## Mean nearest-neighbour distance and effective electron mass of sheets that contain selenium

Below are 10 sheets that contain selenium with their mean nearest-neighbour distance and effective electron mass. All values were calculated with rev-vdW-DF2 using VASP 6.6.1.

```
crystal              form  mean nearest-neighbour distance (Å)  electron mass (mₑ)
PdPtSe2S2        2 layers                                2.306                 0.6
Ga4Se3S      single layer                                2.429                 0.2
PtSnSe4      single layer                                2.584                 0.4
HfSeS            2 layers                                2.586                 0.3
Ge2Sn2Se3S   single layer                                2.592                 0.2
In4TeSeS2    single layer                                2.603                 0.2
SnSeS            2 layers                                2.653                 0.3
Sb2Se3           2 layers                                2.686                 0.2
In2TeSe          2 layers                                2.726                 0.1
BiSb5Te7Se2  single layer                                2.981                 0.1
```

As a tendency, a larger effective electron mass goes with a smaller mean nearest-neighbour distance. Compare SnSeS with Ga4Se3S: the effective electron mass is 0.3 mₑ against 0.2 mₑ, so larger for SnSeS, while the mean nearest-neighbour distance of SnSeS is larger, 2.653 Å against 2.429 Å. BiSb5Te7Se2 has the largest mean nearest-neighbour distance (2.981 Å), while PdPtSe2S2 has the smallest mean nearest-neighbour distance (2.306 Å).